A table of films that contain titanium and their density of states near the Fermi level and work function

This table collects 13 films that contain titanium together with their density of states near the Fermi level and work function. The values come from calculations with PBEsol, run in VASP.

| crystal | crystal structure | film | DOS within 0.2 eV of the Fermi level (states/eV per atom) | work function (eV) |
|---|---|---|---|---|
| TiIrO4(010) | Cmmm | 6.4 Å | 0.62 | 5.982 |
| Ti2NbW3C6(010) | C2/m | 13.8 Å | 0.41 | 4.390 |
| TiTaSi2Ge2(100) | C2 | 8.5 Å | 0.62 | 4.348 |
| TiP(11-20) | P6_3/mmc | 8.6 Å | 0.69 | 4.305 |
| TiCo(110) | – | 12 Å, Ti at the surface | 0.98 | 4.168 |
| TiAl2(001) | Cmcm | 3.8 Å | 1.31 | 4.123 |
| Ti2NbAl3(10-10) | P-3m1 | 7.8 Å | 0.89 | 4.087 |
| ZrTi2NbSi4(100) | – | 10 Å, Nb at the surface | 0.54 | 4.066 |
| TiNbN2(11-20) | P-6m2 | 5.8 Å | 0.64 | 4.010 |
| TiRh(11-20) | R-3m | 7.3 Å | 1.16 | 3.940 |
| TiTaSi4(110) | C2/m | 3.4 Å | 0.83 | 3.912 |
| Ti2InN3(10-10) | P-3m1 | 8.0 Å | 0.29 | 3.755 |
| TiAl2N3(010) | Pmmn | 6.1 Å | 0.17 | 3.142 |

Of all the crystals in the table, TiAl2(001) has the highest density of states near the Fermi level, 1.31 states/eV per atom, and TiAl2N3(010) has the lowest, 0.17 states/eV per atom. Knowing the density of states near the Fermi level of a crystal here does not tell you much about its work function. The 3 crystals that contain nitrogen have a mean density of states near the Fermi level of 0.37 states/eV per atom. For the others, the mean is 0.80 states/eV per atom.